For 11 point defects in crystals that contain magnesium, maximum gap near the Fermi level and change in volume per atom were calculated with PBEsol in VASP 6.6.1. The table sums up what came out.

| crystal | crystal structure | defect | max. gap near the Fermi level (eV) | change in volume (%) |
|---|---|---|---|---|
| MgPbSeS | P-6m2 | 25% Al, +1.6% biaxial strain in the (0001) plane | 0.3 | 1.6 |
| NaLaMg4Bi4 | P2/m | 12.5% Te | 0.5 | -0.5 |
| MgAg2SnS4 | I-4 | Mo-doped, cell of 32 atoms | 0.6 | -1.3 |
| Mg4TeSeS2 | Imma | Br-doped, cell of 32 atoms | 0.8 | 2.3 |
| MgZnTe2 | P3m1 | 11.1% In, −0.8% biaxial strain in the (0001) plane | 1.0 | 1.0 |
| MgZnSe2 | R3m | 25% P | 1.0 | -2.2 |
| MgZnO2 | Amm2 | B-doped, cell of 24 atoms | 1.0 | 2.0 |
| MgCdTe2 | R3m | P-doped, +0.75% biaxial strain in the (0001) plane, cell of 28 atoms | 1.1 | -1.3 |
| MgZnSnO4 | Imma | Al-doped, cell of 28 atoms | 1.9 | -3.4 |
| MgWO4 | P2/c | Te-doped, cell of 24 atoms | 2.9 | 0.3 |
| BaLi2MgP2O8 | P-3 | Ge-doped, cell of 42 atoms | 5.3 | 1.9 |

Knowing the change in volume per atom of a crystal here tells you little about its maximum gap near the Fermi level. Of all the crystals listed, Ge-doped BaLi2MgP2O8 has the largest maximum gap near the Fermi level (5.3 eV) and MgPbSeS with 25% Al the smallest (0.3 eV). Crystals that contain oxygen (4 of them) average 2.8 eV in maximum gap near the Fermi level, compared with 0.8 eV for the remainder.